We begin with a table of 18 crystals of space group P1 and their bulk modulus, Debye temperature and Poisson's ratio. The values come from calculations with PET-OMat-S, carried out in UPET. The mean atomic mass follows from the formula alone, so it is not among the calculated results.

| crystal | bulk modulus (GPa) | elastic Debye temperature (K) | mean atomic mass (u) | Poisson's ratio |
|---|---|---|---|---|
| Pt8SeS7 | 138.4 | 271.47 | 116.5 | 0.3423 |
| ZnCd6HgSe8 | 45.5 | 184.47 | 98.3 | 0.3414 |
| MgZnCd2TeS3 | 50.3 | 238.55 | 67.3 | 0.3303 |
| GeSn2TeSe3 | 26.7 | 150.27 | 96.4 | 0.3243 |
| Y2AlGa3N6 | 149.2 | 500.49 | 41.5 | 0.3079 |
| Ba4Sn3PbS8 | 22.9 | 163.59 | 85.6 | 0.2943 |
| Y2Ga9InN12 | 142.6 | 485.27 | 45.3 | 0.2940 |
| Li4SiGeS6 | 33.9 | 338.90 | 26.7 | 0.2853 |
| Si6PbC | 86.0 | 412.08 | 48.5 | 0.2706 |
| MgZnGeSnN4 | 134.0 | 522.82 | 42.1 | 0.2666 |
| AlGa2In3As6 | 53.6 | 270.30 | 80.0 | 0.2661 |
| Mg4SiGeSn2N8 | 133.6 | 580.69 | 34.2 | 0.2646 |
| Fe4Sb3AsS4 | 145.9 | 467.55 | 66.0 | 0.2519 |
| AlGa3Sb2P6 | 55.9 | 333.74 | 55.5 | 0.2509 |
| Sr4Ca2Li3Pt3 | 20.1 | 169.65 | 86.4 | 0.2508 |
| HfMn3Fe3Si5Ge | 161.4 | 534.60 | 55.7 | 0.2350 |
| Fe4SbAs3S4 | 152.3 | 527.99 | 58.2 | 0.2300 |
| YSc2InN4 | 167.9 | 622.58 | 43.7 | 0.2296 |

There is a tendency in the table for the Debye temperature to be higher where the bulk modulus is higher. The tendency is not without exceptions. Compare Y2AlGa3N6 with Mg4SiGeSn2N8: the bulk modulus of Y2AlGa3N6, 149.2 GPa, is higher than the 133.6 GPa of Mg4SiGeSn2N8, and yet the Debye temperature of Y2AlGa3N6, 500.49 K, is lower than that of Mg4SiGeSn2N8, 580.69 K. On average, the Debye temperature is 542.37 K for the 5 crystals that contain nitrogen and 312.55 K for the rest.